Calculated bulk modulus and elastic constant C13 of crystals that contain molybdenum

We report calculated bulk modulus and elastic constant C13 for 14 crystals that contain molybdenum. Calculations used PBEsol in the unnamed plane-wave code.

| crystal | structure | bulk modulus (GPa) | C13 (GPa) |
|---|---|---|---|
| Mo2Si3Ge | P4mm | 208 | 94.0 |
| TiAl5WMo | P4/mmm | 145 | 101.3 |
| Ti3Ni2Mo | P4/mmm | 173 | 119.3 |
| TiTaMo2 | P4mm | 205 | 141.9 |
| TiNb2Mo3 | P4/mmm | 214 | 156.0 |
| Ta5CoMo4 | P4/mmm | 244 | 161.3 |
| NbMoSi | P-62m | 233 | 161.8 |
| MoSnO4 | I4_1md | 217 | 161.9 |
| NbIr2Mo5 | P-4m2 | 293 | 175.0 |
| V3Mo2 | R-3m | 230 | 193.4 |
| Ta2Mo3 | R-3m | 253 | 198.9 |
| Nb3MoN4 | P-6m2 | 348 | 201.5 |
| CrMoCN | P-6m2 | 371 | 205.4 |
| TaMo2N3 | R32 | 371 | 227.1 |

The bulk modulus averages 363 GPa over the 3 entries that contain nitrogen and 220 GPa over all other entries. In most cases the elastic constant C13 is higher where the bulk modulus is higher.

Mo2Si3Ge deviates from this trend: its bulk modulus (208 GPa) exceeds that of Ti3Ni2Mo (173 GPa), yet its elastic constant C13 (94.0 GPa) is lower than that of Ti3Ni2Mo (119.3 GPa). A second exception is Ta5CoMo4 against MoSnO4: the bulk modulus of Ta5CoMo4 is higher (244 GPa against 217 GPa), yet its elastic constant C13 is lower (161.3 GPa against 161.9 GPa).